The table below lists the maximum atomic spin moment and density of states near the Fermi level of 9 tungsten-doped crystals, calculated with r2SCAN in the unnamed code.

| crystal | crystal structure | defect | max. spin moment of an atom (μB) | DOS within 0.4 eV of the Fermi level (states/eV per atom) |
|---|---|---|---|---|
| TaAlCo2 | Heusler | W-doped, cell of 32 atoms | 1.2 | 0.188 |
| TiCrN2 | R-3m | W-doped, cell of 28 atoms | 2.2 | 0.327 |
| Nb3ReSe8 | – | W-doped, sheet, cell of 36 atoms | 0.4 | 0.338 |
| TaNb2Co3 | P4/mmm | W-doped, cell of 24 atoms | 1.7 | 0.501 |
| FeNi3 | Cu3Au type | W-doped, cell of 32 atoms | 3.2 | 0.657 |
| Co3Mo | P6_3/mmc | W-doped, cell of 24 atoms | 0.8 | 0.692 |
| Fe | bcc | W-doped, cell of 32 atoms | 2.8 | 0.725 |
| Co | fcc | W-doped, cell of 27 atoms | 2.0 | 0.776 |
| TaCo2 | cubic Laves | W-doped, cell of 24 atoms | 1.6 | 0.984 |

For density of states near the Fermi level, the extremes are W-doped TaCo2 with 0.984 states/eV per atom and W-doped TaAlCo2 with 0.188 states/eV per atom. Between density of states near the Fermi level and maximum atomic spin moment, the table shows no evident trend.